A table of crystals of space group P3m1 that contain nickel with their formation energy and mean nearest-neighbour distance

The following table gives the calculated formation energy and mean nearest-neighbour distance for each of 12 crystals of space group P3m1 that contain nickel. All values were obtained with PET-OMat-S in UPET.

<table>
<tr><th>crystal</th><th>formation energy (eV/atom)</th><th>mean nearest-neighbour distance (Å)</th></tr>
<tr><td>NiCuSe2</td><td>-0.1430</td><td>2.32</td></tr>
<tr><td>Ni5Pt3Si4</td><td>-0.5094</td><td>2.36</td></tr>
<tr><td>MnFeNi</td><td>0.0413</td><td>2.42</td></tr>
<tr><td>MnCoNi</td><td>0.0474</td><td>2.43</td></tr>
<tr><td>Al6CoNi3</td><td>-0.5748</td><td>2.43</td></tr>
<tr><td>FeCo6Ni5</td><td>-0.0056</td><td>2.46</td></tr>
<tr><td>CoNi2Cu</td><td>0.0498</td><td>2.47</td></tr>
<tr><td>Co3Ni2Ru</td><td>0.0871</td><td>2.48</td></tr>
<tr><td>In2CoNi2</td><td>0.0878</td><td>2.50</td></tr>
<tr><td>NiAuPdGe</td><td>0.0280</td><td>2.56</td></tr>
<tr><td>In3Co3Ni2Pd4</td><td>-0.0660</td><td>2.60</td></tr>
<tr><td>La2Zn3NiPd3Ge3</td><td>-0.5790</td><td>2.71</td></tr>
</table>

The highest formation energy in the table belongs to In2CoNi2 (0.0878 eV/atom), the lowest to La2Zn3NiPd3Ge3 (-0.5790 eV/atom). No consistent connection between the mean nearest-neighbour distance and the formation energy can be discerned in these data. For MnFeNi and Al6CoNi3, the mean nearest-neighbour distances are nearly equal (2.42 Å, 2.43 Å), whereas the formation energies, 0.0413 eV/atom and -0.5748 eV/atom, differ markedly.